## Ionisation energy and band gap of films with (11-20) faces that contain oxygen

For 10 films with (11-20) faces that contain oxygen, the ionisation energy and band gap were calculated with PBE using GPAW, and the results are collected in the table below.

```
crystal,crystal structure,film,ionisation energy (eV),band gap (eV)
La2WO6(11-20),R-3,6.4 Å,5.77,3.23
Li2NbBiO6(11-20),R-3,7.9 Å,6.96,0.82
Al2CuAgO4(11-20),P-6m2,7.3 Å,4.63,1.02
MgSiO3(11-20),R-3,7.2 Å,6.62,3.39
CdMoSnO6(11-20),P312,8.0 Å,7.24,1.59
KSbO3(11-20),R-3,8.2 Å,6.20,2.17
MgZn3O4(11-20),P3m1,6.6 Å,5.92,1.77
KBrO3(11-20),R3m,12.1 Å,6.57,4.20
MgO(11-20),P6_3/mmc,5.3 Å,5.35,2.99
AlCuO2(11-20),P6_3/mmc,7.2 Å,4.72,1.48
```

The ionisation energy ranges from 4.63 eV for Al2CuAgO4(11-20) up to 7.24 eV for CdMoSnO6(11-20). Within this set, knowing the band gap of a crystal says little about its ionisation energy.